The table lists the density, bulk modulus and Young's modulus of 9 crystals of space group C2 that contain oxygen, calculated with SevenNet-0+D3(BJ) in SevenNet.

```json
[
  {"crystal": "Si2GeSnO8", "density (g/cm³)": 3.5, "bulk modulus (GPa)": 16.27, "Young's modulus (GPa)": 44.14},
  {"crystal": "Ga3AsP2O12", "density (g/cm³)": 3.7, "bulk modulus (GPa)": 37.57, "Young's modulus (GPa)": 61.73},
  {"crystal": "Ge3CO8", "density (g/cm³)": 4.0, "bulk modulus (GPa)": 33.96, "Young's modulus (GPa)": 66.89},
  {"crystal": "LuScSi2O7", "density (g/cm³)": 4.9, "bulk modulus (GPa)": 149.48, "Young's modulus (GPa)": 169.84},
  {"crystal": "K2GePbO4", "density (g/cm³)": 5.0, "bulk modulus (GPa)": 35.56, "Young's modulus (GPa)": 37.57},
  {"crystal": "MgZn4CdO6", "density (g/cm³)": 5.3, "bulk modulus (GPa)": 126.34, "Young's modulus (GPa)": 91.39},
  {"crystal": "Sn3CO8", "density (g/cm³)": 5.4, "bulk modulus (GPa)": 106.81, "Young's modulus (GPa)": 91.66},
  {"crystal": "MgZn2Cd3O6", "density (g/cm³)": 5.7, "bulk modulus (GPa)": 114.80, "Young's modulus (GPa)": 71.65},
  {"crystal": "MgZnCd4O6", "density (g/cm³)": 5.9, "bulk modulus (GPa)": 107.28, "Young's modulus (GPa)": 63.13}
]
```

Crystals with a higher Young's modulus mostly have a higher bulk modulus as well. Compare Ge3CO8 and Ga3AsP2O12: the Young's modulus is 66.89 GPa for Ge3CO8 and 61.73 GPa for Ga3AsP2O12, while the bulk modulus is 33.96 GPa and 37.57 GPa. So the crystal with the higher Young's modulus here has the lower bulk modulus.